For 8 crystals of space group I4/mmm we calculated the minimum direct gap and volume per atom with rSCAN, using VASP 6.6.1, and the results are collected in the table below.

| crystal | minimum direct gap (eV) | volume per atom (Å³) |
|---|---|---|
| MgC2 | 3.831 | 12.1 |
| Sc2SO2 | 2.756 | 14.0 |
| Sc2SeO2 | 2.450 | 14.8 |
| Sc2TeO2 | 1.994 | 16.2 |
| SrC2 | 2.766 | 19.0 |
| Pb5SeS4 | 0.604 | 27.0 |
| SnPb2Se3 | 0.152 | 28.6 |
| Sn4PbTe5 | 0.301 | 32.9 |

As a rule, though not in every case, the crystals with a larger minimum direct gap are those with a smaller volume per atom. SrC2 and Sc2SeO2 run against this tendency. Although the minimum direct gap of SrC2 is larger, 2.766 eV as against 2.450 eV, its volume per atom (19.0 Å³) is larger than that of Sc2SeO2 (14.8 Å³).